This table covers 13 sheets that contain selenium. For each it gives net spin moment per atom and density of states near the Fermi level, as calculated with PBEsol using Quantum ESPRESSO 7.5.

| crystal | net moment per atom (μB) | DOS within 0.2 eV of the Fermi level (states/eV per atom) |
|---|---|---|
| Cr3Se4 | 1.43 | 0.46 |
| VMn2SbSe5 | 1.28 | 0.51 |
| Mn2TeSe | 1.17 | 0.95 |
| V3Se4 | 0.92 | 0.98 |
| CrSe2 | 0.71 | 0.83 |
| FeRuSeC | 0.32 | 0.84 |
| HfVSe2S2 | 0.18 | 0.45 |
| ZrVSe2S2 | 0.17 | 0.52 |
| VPtTe2Se2 | 0.14 | 0.55 |
| V3Se4S2 | 0.13 | 0.61 |
| NbCoSe4 | 0.06 | 0.54 |
| VSbSe4 | 0.04 | 0.51 |
| VW2Se2S4 | 0.00 | 0.47 |

The density of states near the Fermi level is highest for V3Se4 (0.98 states/eV per atom) and lowest for HfVSe2S2 (0.45 states/eV per atom). Sorting these crystals by net spin moment per atom gives no clear order in density of states near the Fermi level.